**Calculated formation energy and longitudinal speed of sound of crystals of space group Imm2**

The table lists the formation energy and longitudinal speed of sound of 11 crystals of space group Imm2, calculated with PET-OMat-S in UPET.

```
crystal      formation energy (eV/atom)  longitudinal speed of sound (km/s)
AlIn4Sb4As                       -0.131                                3.65
Bi3N5                             1.269                                3.73
CoCuAg                            0.337                                4.32
GaIn4As3P2                       -0.249                                4.33
Ga2In3As3P2                      -0.263                                4.46
Si4GeSn5                          0.122                                4.56
InB2Sb2As                         0.264                                4.84
ZrHf2TiVN5                       -1.617                                6.30
CoNiRuSi6                        -0.378                                6.54
ZrHfNbN3                         -1.550                                6.59
Ti3TaAl8                         -0.393                                6.69
```

Of the crystals listed, Bi3N5 has the highest formation energy, at 1.269 eV/atom, and ZrHf2TiVN5 the lowest formation energy, at -1.617 eV/atom. The formation energy and the longitudinal speed of sound tend to move in opposite directions across the table.

The tendency does not hold for InB2Sb2As and GaIn4As3P2: the formation energy of InB2Sb2As is higher (0.264 eV/atom against -0.249 eV/atom), but its longitudinal speed of sound, 4.84 km/s, is higher than that of GaIn4As3P2, 4.33 km/s. Also contrary to the tendency, CoCuAg has a higher formation energy than AlIn4Sb4As, 0.337 eV/atom compared with -0.131 eV/atom, while its longitudinal speed of sound, at 4.32 km/s, is higher than the 3.65 km/s found for AlIn4Sb4As.